## Density, band gap and mean nearest-neighbour distance of crystals that contain titanium

For 9 crystals that contain titanium, we calculate the density, band gap and mean nearest-neighbour distance with BLYP, running the calculations in SIESTA 5.4.2, and collect the results in the table below. We take the mean atomic mass straight from each formula rather than from the calculations.

| crystal | structure | density (g/cm³) | band gap (eV) | mean nearest-neighbour distance (Å) | mean atomic mass (u) |
|---|---|---|---|---|---|
| TiHClO | Pmm2 | 3.02 | 0.0 | 1.700 | 25.1 |
| ZrHfTi2O8 | P2 | 5.08 | 2.7 | 1.979 | 41.1 |
| PbTiO3 | Amm2 | 7.28 | 2.6 | 2.000 | 60.6 |
| Hf3TiO8 | Amm2 | 8.56 | 2.6 | 2.015 | 59.3 |
| BaTiO3 | P4mm | 5.44 | 1.7 | 2.099 | 46.6 |
| SrTiO3 | cubic perovskite | 4.84 | 1.8 | 2.154 | 36.7 |
| TiAlCuIr | F-43m | 9.28 | 0.0 | 2.679 | 82.7 |
| TiAl2Cu | R3m | 4.28 | 0.0 | 2.731 | 41.3 |
| HfTi3 | P4/mmm | 6.97 | 0.0 | 2.946 | 80.5 |

Between TiHClO, at 3.02 g/cm³, and TiAlCuIr, at 9.28 g/cm³, lie the densities of all the other crystals. Crystals with a higher density mostly have a higher mean atomic mass as well. With a density of 8.56 g/cm³, Hf3TiO8 outranks HfTi3 at 6.97 g/cm³. Its mean atomic mass, however, comes out lower: 59.3 u for Hf3TiO8 against 80.5 u for HfTi3. Although its atoms are heavier, HfTi3 is less dense than Hf3TiO8. Density equals mean atomic mass over volume per atom, and each atom of HfTi3 occupies 19.19 Å³, compared with 11.50 Å³ in Hf3TiO8. That extra room explains the difference.